Table of substitution energy and maximum gap near the Fermi level for point defects in crystals that contain oxygen

Here I collect 15 point defects in crystals that contain oxygen and give their substitution energy and maximum gap near the Fermi level, each calculated with PBEsol using the unnamed plane-wave code.

| crystal | crystal structure | defect | substitution energy (eV) | max. gap near the Fermi level (eV) |
|---|---|---|---|---|
| BaTiO3 | Amm2 | Ag-doped, cell of 40 atoms | 10.685 | 1.42 |
| SiO2 | P4_2/mnm | Pt-doped, cell of 48 atoms | 7.610 | 2.97 |
| AlAsN2O | Cc | Hg-doped, cell of 30 atoms | 7.373 | 2.36 |
| Sr2NbAlO6 | Fm-3m | Zn-doped, cell of 40 atoms | 6.249 | 2.88 |
| HfO2 | Pbca | N-doped, cell of 48 atoms | 5.480 | 3.35 |
| MgTi2O5 | Cmcm | S-doped, cell of 48 atoms | 4.583 | 2.07 |
| Al2O3 | R3m | Si-doped, cell of 35 atoms | 4.223 | 3.77 |
| La2Ti2O7 | Fd-3m | Sn-doped, cell of 44 atoms | 4.111 | 3.04 |
| GeO2 | P3_121 | Bi-doped, cell of 27 atoms | 3.329 | 1.88 |
| Mg2GeO4 | spinel | Bi-doped, cell of 56 atoms | 3.242 | 1.65 |
| NaAlO2 | R-3m | Ga-doped, cell of 64 atoms | 2.909 | 4.77 |
| ZrSiO4 | I4_1/amd | V-doped, cell of 48 atoms | 2.404 | 3.04 |
| BiFeO3 | R3c | Te-doped, cell of 30 atoms | 1.585 | 0.81 |
| Ta2O5 | Cmmm | Zr-doped, cell of 28 atoms | 0.825 | 2.38 |
| BaMoO4 | I4_1/a | W-doped, cell of 24 atoms | -0.604 | 4.09 |

Knowing the substitution energy of a crystal in this table tells me little about its maximum gap near the Fermi level. The maximum gap near the Fermi level ranges from 0.81 eV for Te-doped BiFeO3 to 4.77 eV for Ga-doped NaAlO2.